## A computational survey of volume per atom and band gap in crystals that contain gallium

This table lists 14 crystals that contain gallium together with their volume per atom and band gap, each computed with PBE+D3(BJ) as implemented in SIESTA.

```
crystal	volume per atom (Å³)	band gap (eV)
Zn2Al3GaO8 (R-3m)	9.9	3.58
Al2GaInO6 (R3)	10.0	2.99
ZnGa2Se4 (I-42m)	24.1	1.08
Zn3AlGaN4 (Cc)	14.2	0.94
Ga7SbAs2P4 (Cm)	22.4	0.72
Al2Ga2Sb3As (Fmm2)	27.6	0.41
GaB2P3 (Cmc2_1)	14.3	0.27
AlGa3Sb4 (Amm2)	29.4	0.20
Ga3SbAsP (Cm)	24.3	0.00
GaInAs2 (R3m)	26.2	0.00
Ga3InTeSe3 (P3m1)	27.5	0.00
GaIn3As4 (R3m)	27.7	0.00
Al2Ga2In4Sb3As5 (Amm2)	28.3	0.00
CaGa2As2 (R-3m)	23.0	0.00
```

A larger band gap is, for the most part, accompanied by a smaller volume per atom. Al2Ga2Sb3As and CaGa2As2 run counter to this tendency. The band gap of Al2Ga2Sb3As (0.41 eV) exceeds that of CaGa2As2 (0.00 eV), whereas the volume per atom of Al2Ga2Sb3As (27.6 Å³) is larger than that of CaGa2As2 (23.0 Å³). Another deviation concerns AlGa3Sb4 and Ga3SbAsP. Although the band gap of AlGa3Sb4 is larger (0.20 eV versus 0.00 eV), its volume per atom is larger (29.4 Å³ versus 24.3 Å³). Across the table, the volume per atom spans from 9.9 Å³ in Zn2Al3GaO8 up to 29.4 Å³ in AlGa3Sb4.